**Data set: band gap, mean nearest-neighbour distance, effective electron mass and effective hole mass of crystals of three elements**

Here we report the band gap, mean nearest-neighbour distance, effective electron mass and effective hole mass for 8 crystals of three elements, all calculated with MS-PBEl using VASP 6.6.1.

```
crystal   structure  band gap (eV)  mean nearest-neighbour distance (Å)  electron mass (mₑ)  hole mass (mₑ)
ScInS2         R-3m          0.595                               2.7575                0.81             0.3
MgSnSe3         R-3          0.457                               2.6916                0.08             0.6
Al4Sb3As       Amm2          0.861                               2.5928                0.15             0.2
MgHfSe3         R-3          1.531                               2.6641                0.92             0.4
SrBi2O6       P-31m          1.506                               2.1905                0.42             4.3
Hf2GeN4       I-42d          1.939                               1.9181                0.55             0.8
MgTiSe3         R-3          0.656                               2.5897                1.10             0.4
Nb2MoO8        Cmm2          1.556                               1.8358                1.57             2.3
```

MgSnSe3 shows the smallest band gap (0.457 eV), while Hf2GeN4 shows the largest (1.939 eV). In most cases, a crystal whose band gap is larger has a smaller mean nearest-neighbour distance. MgHfSe3 and MgTiSe3 run against this tendency: MgHfSe3 has the larger band gap (1.531 eV against 0.656 eV), yet its mean nearest-neighbour distance is larger (2.6641 Å against 2.5897 Å). MgHfSe3 and Nb2MoO8 match closely in band gap (1.531 eV against 1.556 eV) and still differ clearly in mean nearest-neighbour distance (2.6641 Å against 1.8358 Å).